Here we collect defect formation energy, maximum shift of a host atom and outward shift of the neighbours of 17 point defects in crystals that contain zinc, each value calculated with SevenNet-0 using SevenNet.

```
crystal     crystal structure                                               defect  defect formation energy (eV)  max. shift of a host atom (Å)  mean outward shift of neighbours (Å)
Mg2ZnCdTe4                 Cm                  Mg-on-Cd antisite, cell of 32 atoms                        −0.826                           0.04                                   0.0
ZnCd5Se3S3               P3m1     S-on-Se antisite (site 3 of 3), cell of 36 atoms                        −0.069                           0.11                                  −0.1
ZnNi2Cu               Heusler                  Ni-on-Cu antisite, cell of 32 atoms                         0.053                           0.02                                   0.0
Zn                        hcp                         Zn vacancy, cell of 35 atoms                         0.339                           0.12                                  −0.1
InGaZnO4                 Imma                  In-on-Ga antisite, cell of 28 atoms                         0.877                           0.16                                   0.1
MgZnSnO4                 Imma                  Mg-on-Sn antisite, cell of 28 atoms                         0.985                           0.12                                   0.0
HgZnTe2                  P3m1    Te-on-Zn antisite (site 3 of 3), cell of 36 atoms                         1.379                           0.48                                   0.3
ZnS                       R3m           Zn vacancy (site 1 of 3), cell of 23 atoms                         1.798                           0.09                                  −0.1
Li6ZnCl8                Fm-3m           Cl vacancy (6-fold site), cell of 29 atoms                         2.543                           0.21                                   0.2
MgZnSn2O6                  R3                  Sn-on-Mg antisite, cell of 40 atoms                         4.437                           0.11                                   0.0
ScZn3GaO6                 R3m            O vacancy (site 3 of 6), cell of 32 atoms                         4.637                           0.32                                  −0.1
Zn3BeO4                 I-42m                          O vacancy, cell of 31 atoms                         4.711                           0.41                                   0.4
MgZn5O6                    Cm            O vacancy (site 3 of 6), cell of 35 atoms                         5.047                           0.28                                  −0.2
ZnSiO3                   C2/m  O vacancy (next to 3 Si and 1 Zn), cell of 29 atoms                         5.776                           0.72                                  −0.1
ScZn3AlO6                 R3m            O vacancy (site 6 of 6), cell of 32 atoms                         6.165                           0.52                                  −0.1
MgZnO2                 Pmc2_1                         Mg vacancy, cell of 31 atoms                         7.694                           0.63                                   0.3
HfZn2GeO6                  R3                         Hf vacancy, cell of 39 atoms                        14.493                           0.48                                   0.1
```

The table shows the maximum shift of a host atom mostly following the defect formation energy: higher defect formation energy, larger maximum shift of a host atom. The Zn vacancy in ZnS and the Zn vacancy in Zn do not fit the tendency. With the higher defect formation energy (1.798 eV against 0.339 eV), the Zn vacancy in ZnS still has the smaller maximum shift of a host atom (0.09 Å against 0.12 Å). The comparison of the Sn-on-Mg antisite in MgZnSn2O6 with the In-on-Ga antisite in InGaZnO4 yields a further exception. Here the Sn-on-Mg antisite in MgZnSn2O6 shows the higher defect formation energy, 4.437 eV against 0.877 eV for the In-on-Ga antisite in InGaZnO4, and still its maximum shift of a host atom is smaller, namely 0.11 Å rather than 0.16 Å. The maximum shift of a host atom spans from 0.02 Å for the Ni-on-Cu antisite in ZnNi2Cu to 0.72 Å for the O vacancy in ZnSiO3. We treat the defects as neutral and take their energies for atoms exchanged with the pure elements.